**Calculated Fermi velocity, formation energy and c-axis Drude plasma energy for crystals that contain tin**

For 13 crystals that contain tin, the Fermi velocity, formation energy and c-axis Drude plasma energy given below were calculated with r2SCAN using the unnamed plane-wave code.

| crystal | mean Fermi velocity (×10⁵ m/s) | formation energy (eV/atom) | c-axis Drude plasma energy (eV) |
|---|---|---|---|
| V2Sn (I4/mmm) | 3.391 | -0.089 | 3.959 |
| CoNiSn2 (P4/mmm) | 4.042 | 0.236 | 4.374 |
| NiAuSnSb (P3m1) | 7.348 | -0.175 | 4.693 |
| NiPdSn2 (P-3m1) | 7.752 | -0.348 | 4.802 |
| NiAuSn2 (P-3m1) | 7.764 | -0.199 | 5.001 |
| InNiAuSn (P3m1) | 7.925 | -0.212 | 5.127 |
| NiAgSn2 (P-3m1) | 8.198 | -0.064 | 4.783 |
| NiCuSn2 (P-3m1) | 9.026 | -0.111 | 5.917 |
| AuPdSn2 (P-3m1) | 10.187 | -0.331 | 6.353 |
| CuPdSn2 (P-3m1) | 10.672 | -0.247 | 6.338 |
| Ag2AuSn (P3m1) | 11.128 | 0.104 | 7.327 |
| CuAuSn2 (P-3m1) | 11.833 | -0.081 | 7.051 |
| Ag2AuSn (P-6m2) | 12.090 | 0.103 | 7.343 |

The c-axis Drude plasma energy ranges from 3.959 eV for V2Sn to 7.343 eV for Ag2AuSn (P-6m2). Crystals with a higher Fermi velocity mostly have a higher c-axis Drude plasma energy as well. For NiAgSn2 and NiAuSn2, the Fermi velocity is 8.198 ×10⁵ m/s and 7.764 ×10⁵ m/s, and the c-axis Drude plasma energy is 4.783 eV and 5.001 eV. Here the crystal with the higher Fermi velocity has the lower c-axis Drude plasma energy, against the tendency. Of the crystals listed, 7 contain nickel. Their mean c-axis Drude plasma energy is 4.957 eV, compared with 6.395 eV for the others. One element descends its group in the series NiCuSn2 5.917 eV, NiAgSn2 4.783 eV, NiAuSn2 5.001 eV, yet the c-axis Drude plasma energy goes up and down rather than steadily one way.